Density and elastic constant C44 of crystals of space group R-3m that contain silicon

For 8 crystals of space group R-3m that contain silicon, the density and elastic constant C44 were calculated with PET-OMat-S using UPET. The values are given below.

<table>
<tr><th>crystal</th><th>density (g/cm³)</th><th>C44 (GPa)</th></tr>
<tr><td>Hf2NiRuSi2</td><td>9.1</td><td>64</td></tr>
<tr><td>InFe6Si</td><td>8.1</td><td>46</td></tr>
<tr><td>TiWSi2</td><td>7.4</td><td>96</td></tr>
<tr><td>ZnSiN2</td><td>5.7</td><td>24</td></tr>
<tr><td>CoNi2RuSi8</td><td>5.1</td><td>42</td></tr>
<tr><td>CoCuSi4</td><td>4.8</td><td>42</td></tr>
<tr><td>ZrNiSi4</td><td>4.6</td><td>75</td></tr>
<tr><td>TiPdSi4</td><td>4.6</td><td>67</td></tr>
</table>

When density is compared with elastic constant C44, no clear pattern is found for these crystals. The lowest elastic constant C44 is obtained for ZnSiN2 (24 GPa) and the highest elastic constant C44 for TiWSi2 (96 GPa).